Computed band gaps for crystals of space group P6_3mc

In the following table, 9 crystals of space group P6_3mc are compared by their band gaps, as calculated with PBE0@PBE in GPAW. Structural relaxation preceded the calculations and was carried out with PBE+D3(BJ). As a quantity determined by the formula, the mean atomic mass is not among the calculated results.

| crystal | band gap (eV) | mean atomic mass (u) |
|---|---|---|
| HfS2 | 2.516 | 80.9 |
| GaInS2 | 2.483 | 62.2 |
| SnO2 | 3.846 | 50.2 |
| Ga2TeSe | 1.502 | 86.5 |
| PtO2 | 3.593 | 75.7 |
| WSeS | 1.891 | 98.3 |
| SnSeS | 1.984 | 76.6 |
| WTeSe | 1.715 | 130.1 |
| GaS | 2.893 | 50.9 |

Among these crystals, SnO2 shows the largest band gap (3.846 eV), while Ga2TeSe shows the smallest (1.502 eV). There is a general tendency for the band gap to be smaller when the mean atomic mass is higher. Against this tendency, the band gap of HfS2 is larger than that of GaInS2, 2.516 eV as opposed to 2.483 eV, even though HfS2 has the higher mean atomic mass of the two (80.9 u as opposed to 62.2 u). In terms of mean atomic mass, PtO2 (75.7 u) and SnSeS (76.6 u) are almost indistinguishable. Their band gap, however, is 3.593 eV and 1.984 eV respectively.